The following 12 crystals of space group R3m are listed with their maximum zone-centre phonon frequency without LO shift and elastic constant C13, as calculated in VASP 6.6.1 with PBE. Unlike the other values, the mean atomic mass is not computed. It is derived from the formula.

```
crystal      mean atomic mass (u)  max. phonon at Γ, no LO shift (cm⁻¹)  C13 (GPa)
MgGeN2                       31.2                                 794.0       52.8
Zr2Co2SbP                    75.5                                 285.7       98.6
Cd2TeSe                     107.8                                 164.2       26.4
ScInCdO4                     48.0                                 553.2       84.8
Cu3AuSO                      72.6                                 571.9       82.7
Al4InP5                      37.8                                 458.3       40.1
Al3In2SbAs4                  73.2                                 358.8       28.6
Zn5Te3Se2                    86.8                                 213.9       27.2
HgCdTe2                     142.1                                 131.6       22.2
InBSbP                       69.6                                 664.7       30.6
MgHgS2                       72.3                                 316.4       35.0
In5SbAsP3                    86.4                                 303.3       27.9
```

Zr2Co2SbP has the highest elastic constant C13 in the table (98.6 GPa), HgCdTe2 the lowest (22.2 GPa). Crystals with a higher elastic constant C13 mostly have a lower mean atomic mass. Compare Zr2Co2SbP and Al4InP5: elastic constant C13 98.6 GPa against 40.1 GPa, mean atomic mass 75.5 u against 37.8 u. Here the higher elastic constant C13 comes with a mean atomic mass that is higher. Likewise, ScInCdO4 has a higher elastic constant C13 than MgGeN2 (84.8 GPa against 52.8 GPa) and still a higher mean atomic mass (48.0 u against 31.2 u). The 3 crystals that contain tellurium have a mean elastic constant C13 of 25.3 GPa, the others one of 53.5 GPa.